Mean nearest-neighbour distance and density in crystals of space group Pmmm, computed values

The table lists 9 crystals of space group Pmmm. For each one it gives the mean nearest-neighbour distance and density. All values were calculated with SevenNet-0 in SevenNet.

| crystal | mean nearest-neighbour distance (Å) | density (g/cm³) |
|---|---|---|
| Sr2Zr2Se3O3 | 2.48 | 4.9 |
| TiSi2SnO8 | 1.85 | 4.9 |
| KNaTaNbO6 | 2.17 | 5.5 |
| HfTi3O8 | 1.98 | 5.5 |
| Zr3TiO8 | 2.16 | 5.7 |
| ZrHf2SiO8 | 1.98 | 7.1 |
| IrRu2MoO8 | 1.99 | 7.7 |
| YHfC4 | 1.91 | 8.4 |
| NiAgPd4Sn2 | 2.80 | 10.5 |

Take the 3 crystals that contain titanium. On average, their density is 5.4 g/cm³. The other crystals average 7.3 g/cm³. Plot density against mean nearest-neighbour distance for these crystals. The points show no clear pattern.